# Formation energies computed for crystals of space group Pnma

For 10 crystals of space group Pnma I have put together the formation energies below. None of these numbers are measured. They come from PBEsol calculations run in VASP 6.6.1. I should add that the mean atomic mass was not calculated in the runs. You get it from the formula alone.

| crystal | formation energy (eV/atom) | mean atomic mass (u) |
|---|---|---|
| CaZrTe3 | -1.10 | 103 |
| VPtSi | -0.69 | 91 |
| LaScSe3 | -1.89 | 84 |
| AgPSe | -0.03 | 73 |
| TiNiGe | -0.75 | 60 |
| WSbO5 | -1.63 | 55 |
| LuCrO3 | -2.95 | 55 |
| Ca2Cu | -0.08 | 48 |
| LiV2O5 | -2.43 | 24 |
| AlHS2 | -0.75 | 23 |

Of the crystals in the table, AgPSe has the highest formation energy (-0.03 eV/atom) and LuCrO3 the lowest formation energy (-2.95 eV/atom). Knowing the mean atomic mass of a crystal here tells you little about its formation energy. Among the 3 crystals that contain oxygen, the formation energy averages -2.34 eV/atom, while the other crystals average -0.76 eV/atom.